### Results for crystals that contain titanium: density, volume per atom and density of states near the Fermi level

We calculated the density, volume per atom and density of states near the Fermi level of 15 crystals that contain titanium with AM05, using VASP. The results are collected in the table. Mind that the mean atomic mass is not calculated here. It is fixed by the chemical formula.

```
crystal             density (g/cm³)  volume per atom (Å³)  DOS within 0.2 eV of the Fermi level (states/eV per atom)  mean atomic mass (u)
TiTaMo (P3m1)                  11.1                  16.2                                                       1.12                 108.3
TiPd4Ge (P-6m2)                10.3                  14.7                                                       0.72                  91.0
TiTaGe (I4/mmm)                10.0                  16.6                                                       0.55                 100.5
TiAlCuIr (F-43m)               10.0                  13.7                                                       0.84                  82.7
Hf3TiB4 (Cmmm)                  9.9                  13.1                                                       0.53                  78.3
HfTiCN (P4/mmm)                 9.8                  10.7                                                       0.28                  63.1
TiTaPb2O6 (P4/mmm)              9.7                  12.7                                                       0.29                  73.9
TiPdGe (P4/nmm)                 8.1                  15.5                                                       0.80                  75.6
TiMo (R-3m)                     7.6                  15.7                                                       1.26                  71.9
HfTiWSi6 (P2)                   7.6                  14.1                                                       0.25                  64.3
TiInCN (P4/mmm)                 6.8                  11.5                                                       0.33                  47.2
Ti2GeC (P6_3/mmc)               5.8                  13.0                                                       0.39                  45.1
Ti4C3N (R-3m)                   5.2                   9.7                                                       0.20                  30.2
TiN (P6_3/mmc)                  4.7                  10.9                                                       0.48                  30.9
Ti2Al (P6_3/mmc)                4.2                  16.1                                                       1.13                  40.9
```

On the whole, a higher mean atomic mass goes together with a higher density in this table. The tendency does not hold for TiPdGe and HfTiCN. With 75.6 u against 63.1 u, TiPdGe has the higher mean atomic mass, but with 8.1 g/cm³ against 9.8 g/cm³, its density is lower. Although the atoms of TiPdGe are heavier than those of HfTiCN, TiPdGe is the less dense crystal. This is explained by the space its atoms occupy: the volume per atom is 15.5 Å³ for TiPdGe and 10.7 Å³ for HfTiCN. Since density is mean atomic mass over volume per atom, the larger volume outweighs the heavier atoms. The 3 crystals that contain tantalum have a mean density of 10.3 g/cm³. For the others, the mean is 7.5 g/cm³.

Calculations of this kind do not show whether all of these crystals can be made, and some of them exist only on paper.